Calculated values of elastic constant C13, density and transverse speed of sound are reported here for 7 crystals of two elements. All calculations used PBEsol as implemented in the unnamed plane-wave code.

| crystal | C13 (GPa) | density (g/cm³) | transverse speed of sound (km/s) |
|---|---|---|---|
| Li5Zr2 (R-3m) | 13.94 | 2.68 | 2.226 |
| SnN3 (R-3m) | 42.52 | 6.11 | 2.889 |
| CuO (P4_2/mmc) | 144.00 | 6.19 | 1.976 |
| Al3Rh (P6_3/mmc) | 48.12 | 5.05 | 3.345 |
| In2Rh (P4/mmm) | 80.66 | 8.87 | 2.330 |
| Zr3O2 (R-3c) | 144.99 | 7.25 | 3.891 |
| Cr2Ga (I4/mmm) | 146.85 | 7.95 | 3.648 |

Crystals with a higher elastic constant C13 tend to have a higher density as well. The tendency does not hold for Zr3O2 compared with In2Rh. With elastic constant C13 values of 144.99 GPa and 80.66 GPa, their densities are 7.25 g/cm³ and 8.87 g/cm³, so the density of Zr3O2 is lower. The highest elastic constant C13 in the table belongs to Cr2Ga (146.85 GPa), the lowest to Li5Zr2 (13.94 GPa).